### Computed change in volume per atom and distance to the site's neighbours of selected point defects in crystals that contain nitrogen

The change in volume per atom and distance to the site's neighbours given here for 16 point defects in crystals that contain nitrogen are calculated values (TPSS, VASP).

| crystal | crystal structure | defect | change in volume (%) | mean distance to neighbours (Å) |
|---|---|---|---|---|
| Hf4N3 | R3m | 16.7% B | 2.78 | 2.31 |
| W2MoN3 | Amm2 | 16.7% P, +1% biaxial strain in the (001) plane | 5.07 | 2.32 |
| TaNb2N3 | P-6m2 | 16.7% O | 0.62 | 2.31 |
| InBSbN | P3m1 | Be-doped, cell of 36 atoms | 0.68 | 1.63 |
| NbVN2 | Pmm2 | 25% Sb | 2.51 | 2.31 |
| W2Mo3N5 | P-6m2 | 25% Hf | 1.42 | 2.30 |
| Ga2InN3 | P6_3mc | As-doped, cell of 36 atoms | 3.87 | 2.42 |
| NbN | WC type | 25% Sn, +0.75% biaxial strain in the (0001) plane | 3.44 | 2.34 |
| Ta2Nb4CN2 | C2 | 25% Pb | 6.82 | 2.56 |
| YSc2InN4 | P2/m | 25% O | -0.71 | 2.36 |
| Al2GaP2N | P3m1 | Hg-doped, cell of 24 atoms | 2.10 | 2.48 |
| Zr2InN | P6_3/mmc | 25% P | 5.15 | 2.51 |
| TaNbN2 | P-6m2 | 25% V | -2.17 | 2.17 |
| ZrHfN2 | P-6m2 | 25% C | 2.01 | 2.28 |
| Al5Ga3N8 | P3m1 | 16.7% Pb | 3.86 | 2.32 |
| Ta2AlMoN2 | P4mm | S-doped, cell of 24 atoms | 4.00 | 2.43 |

The largest distance to the site's neighbours in the table is found for Ta2Nb4CN2 with 25% Pb, with 2.56 Å. The smallest distance to the site's neighbours is that of Be-doped InBSbN, with 1.63 Å. In general, the distance to the site's neighbours is larger where the change in volume per atom is larger. One deviation concerns W2MoN3 with 16.7% P and Hg-doped Al2GaP2N: with 5.07 % against 2.10 %, W2MoN3 with 16.7% P has the larger change in volume per atom, yet its distance to the site's neighbours, 2.32 Å, is smaller than the 2.48 Å of Hg-doped Al2GaP2N.